Here we give calculated energy above the bulk and band gap for 7 sheets that contain bismuth. All values come from PBE+D3(BJ) runs in Quantum ESPRESSO 7.5.

| crystal | form | energy above the bulk (J/m²) | band gap (eV) |
|---|---|---|---|
| Bi4Se5S | single layer | 0.4 | 1.0 |
| BiSbTe3 | 3 layers | 0.5 | 0.3 |
| Bi2Te2Se | 3 layers | 0.4 | 0.4 |
| BiTeI | single layer | 0.3 | 1.6 |
| Bi2Sb2TeSe3S2 | 2 layers | 0.4 | 0.4 |
| BiI3 | 3 layers | 0.2 | 2.4 |
| InBiPCl | 2 layers | 0.7 | 0.0 |

Of all entries, BiI3 has the largest band gap, at 2.4 eV, and InBiPCl the smallest, at 0.0 eV. Crystals with a higher energy above the bulk tend to have a smaller band gap.